### Calculated longitudinal speed of sound and volume per atom of crystals that contain aluminium

The following table contains calculated values of the longitudinal speed of sound and volume per atom for 13 crystals that contain aluminium. The calculations were carried out in the unnamed plane-wave code with PBEsol.

| crystal | longitudinal speed of sound (km/s) | volume per atom (Å³) |
|---|---|---|
| Al3InN4 (I4/mmm) | 9.118 | 9.525 |
| Al2In4SbAs4P (P1) | 4.445 | 26.727 |
| AlGa4Sb5 (R3m) | 4.193 | 28.660 |
| AlGaAu (half-Heusler) | 3.998 | 18.203 |
| Al4NiRu3 (Im-3m) | 6.871 | 12.841 |
| Al4Ni3Ru (Im-3m) | 6.644 | 12.131 |
| TaAlIr2 (P4/mmm) | 5.231 | 14.484 |
| AlGaSbP (Pmm2) | 5.210 | 24.285 |
| TiAlCuW (F-43m) | 4.881 | 14.421 |
| AlGaP2Se8 (C2) | 3.034 | 24.832 |
| Al3GaAs2P2 (Pm) | 6.265 | 21.555 |
| AlGa2P3 (I-4m2) | 6.561 | 20.237 |
| Ti5AlSb2 (I4/mcm) | 5.998 | 17.357 |

Of the crystals listed, AlGa4Sb5 has the largest volume per atom, at 28.660 Å³, and Al3InN4 the smallest, at 9.525 Å³. A larger volume per atom tends to go with a lower longitudinal speed of sound in this table. An exception is found in Al3GaAs2P2 and TiAlCuW: Al3GaAs2P2 has the larger volume per atom of the two (21.555 Å³ against 14.421 Å³), yet its longitudinal speed of sound is higher than that of TiAlCuW (6.265 km/s against 4.881 km/s). Taken together, the 4 crystals that contain antimony give a mean volume per atom of 24.257 Å³, the remaining ones a mean of 16.470 Å³. The calculations do not establish that every crystal listed can be made. Some are hypothetical and exist only on paper.